Results for sheets that contain tellurium: effective electron mass, ionisation energy and band gap

I calculated the effective electron mass, ionisation energy and band gap of 6 sheets that contain tellurium with LDA, using CP2K 2026.2, and the values are collected below. All structures come from an earlier relaxation with r2SCAN+D3(BJ).

```
crystal	form	electron mass (mₑ)	ionisation energy (eV)	band gap (eV)
Mo2TeS3	single layer	0.5	5.5	1.5
Bi2Te3	2 layers	0.1	5.3	0.6
Bi3SbTe6	2 layers	0.1	5.3	0.6
GeBiTe3	2 layers	0.1	5.3	0.6
BiSb5Te9	single layer	0.1	5.3	0.7
GaTe	2 layers	0.2	5.1	1.3
```

Most crystals with a larger band gap also have a larger effective electron mass.